Calculated with SevenNet-l3i5 in SevenNet, the shear modulus, volume per atom and elastic constant C12 of 15 crystals of two elements are collected in the table below.

| crystal | shear modulus (GPa) | volume per atom (Å³) | C12 (GPa) |
|---|---|---|---|
| BaAl2 (cubic Laves) | 17.8 | 26.192 | 33 |
| ZrC (rock salt) | 149.8 | 13.176 | 107 |
| Cu3Ag2 (R-3m) | 30.7 | 14.448 | 100 |
| GaAs (zinc blende) | 29.2 | 23.800 | 46 |
| ScGa3 (Cu3Au type) | 19.3 | 17.531 | 53 |
| Cd7Pd3 (Im-3m) | 10.2 | 21.776 | 56 |
| V3Mo (P4/mmm) | 43.5 | 14.118 | 162 |
| CoRh (P3m1) | 73.7 | 12.600 | 160 |
| IrPb (P6/mmm) | 28.5 | 22.117 | 111 |
| NaO3 (I4/mcm) | 11.4 | 12.780 | 32 |
| AlMo3 (Fm-3m) | 34.5 | 15.504 | 202 |
| NiMo (P4/mmm) | 57.2 | 13.166 | 279 |
| TiB2 (P6/mmm) | 179.8 | 8.583 | 155 |
| YS (rock salt) | 29.8 | 21.262 | 45 |
| VPd3 (Cu3Au type) | 66.2 | 14.902 | 151 |

The highest shear modulus in the table belongs to TiB2 (179.8 GPa), the lowest to Cd7Pd3 (10.2 GPa). Where shear modulus is higher, elastic constant C12 is usually higher too. One exception: ZrC has the higher shear modulus (149.8 GPa against 34.5 GPa for AlMo3), yet its elastic constant C12 (107 GPa) is lower than that of AlMo3 (202 GPa).